**The minimum direct gap and density of crystals of space group Pm**

The table lists the minimum direct gap and density of 13 crystals of space group Pm, calculated with PBEsol in GPAW.

```
crystal      minimum direct gap (eV)  density (g/cm³)
Zn3CdO4                          0.3             6.06
Pb6Te2Se3S                       0.3             8.32
Si7Ge                            0.3             2.74
ZnCd3Se4                         0.6             5.63
CsGeI2F                          0.9             4.35
Al8As5P3                         1.2             3.22
ZnSnO2                           1.3             6.05
Mg2Zn2TeSe3                      1.4             4.40
SiGeSn2O8                        1.5             6.22
Al3InP4                          1.7             3.07
ScAl2InN4                        2.2             4.51
Zr2SiGeO8                        2.3             5.34
BaTiO3                           2.4             6.06
```

The minimum direct gap does not rise or fall with the density in any consistent manner here. Among the crystals, 3 contain aluminium. Their mean density is 3.60 g/cm³, while the other crystals have a mean of 5.52 g/cm³. Although Zn3CdO4 and ZnSnO2 are nearly equal in density, 6.06 g/cm³ against 6.05 g/cm³, they differ clearly in minimum direct gap, 0.3 eV against 1.3 eV. Of the crystals in the table, Pb6Te2Se3S has the highest density (8.32 g/cm³) and Si7Ge has the lowest density (2.74 g/cm³).